# Results for crystals that contain manganese: net spin moments per atom

We computed net spin moments per atom with LDA in VASP for 8 crystals that contain manganese, and the table gives the results. The geometries come from an earlier relaxation with PBE. Unlike the other columns, the mean atomic mass needs no calculation, since the formula fixes it.

| crystal | structure | mean atomic mass (u) | net moment per atom (μB) |
|---|---|---|---|
| Mn3SnO | R-3m | 59.90 | 0.00 |
| Mn3SnP | R-3m | 62.90 | 0.00 |
| Mn3SnAs | R-3m | 71.69 | 0.00 |
| MnGaGe | P4/nmm | 65.76 | 0.57 |
| Sc2Mn2N3Cl3 | P-6m2 | 34.82 | 0.68 |
| CsMn2P2 | I4/mmm | 60.95 | 0.69 |
| NaMnAsO4 | Pnma | 30.98 | 0.71 |
| Mn2Cd2AsPI2 | P3m1 | 86.80 | 1.01 |

There is no obvious pattern linking the mean atomic mass to the net spin moment per atom in these results.